Crystals of two elements compared by density of states near the Fermi level and maximum atomic spin moment

Below are 11 crystals of two elements. For each, density of states near the Fermi level and maximum atomic spin moment were computed with HSE06 in the unnamed plane-wave code. All crystal structures had been relaxed with PBEsol before these calculations.

```
crystal   structure  DOS within 0.2 eV of the Fermi level (states/eV per atom)  max. spin moment of an atom (μB)
CoCu      CsCl type                                                        0.4                              2.18
Mn3Sn      P6_3/mmc                                                        0.4                              3.49
MnB            Cmcm                                                        0.3                              2.63
CoAg           R-3m                                                        0.5                              2.22
Fe3Co2       I4/mmm                                                        0.2                              3.25
Mn3Al      P6_3/mmc                                                        0.3                              3.30
MnGa4         Im-3m                                                        0.2                              1.59
AlNi3    Cu3Au type                                                        0.2                              0.56
Mn3Ga      P6_3/mmc                                                        0.4                              3.32
CoW       CsCl type                                                        0.4                              1.98
FeCo      CsCl type                                                        0.2                              3.29
```

The maximum atomic spin moment ranges from 0.56 μB for AlNi3 to 3.49 μB for Mn3Sn. Here the density of states near the Fermi level of a crystal does not help to predict its maximum atomic spin moment.